Calculated degree of spin polarisation near the Fermi level, density of states near the Fermi level and maximum atomic spin moment of crystals that contain manganese

The data set covers 14 crystals that contain manganese. For each of them it gives the degree of spin polarisation near the Fermi level, density of states near the Fermi level and maximum atomic spin moment, calculated with revTPSS using VASP 6.6.1. For the crystal structures, a prior relaxation with PBEsol was used.

```
crystal      structure  degree of spin polarisation (%)  DOS within 0.2 eV of the Fermi level (states/eV per atom)  max. spin moment of an atom (μB)
MnCdCoSi          P4mm                                2                                                      0.380                               2.5
MnBi         NiAs type                                4                                                      0.439                               3.5
MnInNiIr         F-43m                               21                                                      0.567                               3.6
MnSb         NiAs type                               18                                                      0.570                               3.1
MnInNiPt         F-43m                               30                                                      0.580                               3.7
MnFeNiPt          P4mm                               44                                                      0.637                               3.5
Mn3Fe2Pt         P-3m1                               79                                                      0.698                               2.8
Mn3Fe3Sn2        P-6m2                               15                                                      0.761                               1.9
MnNiRhGe         F-43m                               35                                                      0.772                               3.5
Sc2MnFeSi2       P-4m2                               33                                                      0.801                               2.1
MnCoNiGe         F-43m                               47                                                      0.837                               3.3
MnCo2Pd2           R3m                               48                                                      0.852                               3.5
Mn3Co3Sn2        P-4m2                               70                                                      0.877                               3.1
MnFe2Ni5Pt2       P4mm                               49                                                      1.127                               3.4
```

Across the table, a higher density of states near the Fermi level is mostly found in crystals whose degree of spin polarisation near the Fermi level is higher. Against this tendency, Mn3Fe2Pt has a higher degree of spin polarisation near the Fermi level than MnCoNiGe (79 % against 47 %) but a lower density of states near the Fermi level (0.698 states/eV per atom against 0.837 states/eV per atom). At the top end of the density of states near the Fermi level range stands MnFe2Ni5Pt2 with 1.127 states/eV per atom. The bottom end is MnCdCoSi with 0.380 states/eV per atom.